## Substitution energy, change in volume per atom and distance to the site's neighbours of point defects in crystals that contain germanium

Table below has 10 point defects in crystals that contain germanium. Columns: substitution energy, change in volume per atom and distance to the site's neighbours. All values calculated with SevenNet-l3i5+D3(BJ) in SevenNet.

```
crystal     crystal structure                      defect  substitution energy (eV)  change in volume (%)  mean distance to neighbours (Å)
Y2SiGeO7                   Cm   F-doped, cell of 33 atoms                     0.968                   0.9                             1.75
ZrHfGe2O8               I-4m2  In-doped, cell of 36 atoms                     3.753                   2.8                             1.99
Ge5SnN8                  R-3m   C-doped, cell of 28 atoms                     2.057                   0.4                             2.00
GeSn3O8                  Immm  Ga-doped, cell of 24 atoms                     1.502                  -1.7                             2.02
Si5GeN8                    Pm  In-doped, cell of 28 atoms                     6.329                   5.8                             2.02
Si3Ge2SnN8                 C2  In-doped, cell of 28 atoms                     4.489                   4.9                             2.10
Si2GeSnO8                Cmmm  Bi-doped, cell of 48 atoms                     4.124                   3.5                             2.14
GeS2                 P4_2/nmc   V-doped, cell of 24 atoms                    -0.614                   1.2                             2.21
Zn4GeSnO8               F-43m  Sb-doped, cell of 28 atoms                     1.936                   5.5                             2.26
Ca3GeO                  Pm-3m   P-doped, cell of 40 atoms                     6.163                   4.9                             2.56
```

Most crystals here follow one pattern. The larger the change in volume per atom, the higher the substitution energy. A few break it. Not all pairs follow. For Sb-doped Zn4GeSnO8, change in volume per atom is 5.5 % and substitution energy is 1.936 eV. For Bi-doped Si2GeSnO8, change in volume per atom is 3.5 % and substitution energy is 4.124 eV. So the larger change in volume per atom comes with the lower substitution energy here. In-doped Si5GeN8 has the highest substitution energy in the table, 6.329 eV. V-doped GeS2 has the lowest, -0.614 eV. The defects are neutral. Their energies are for atoms exchanged with the pure elements.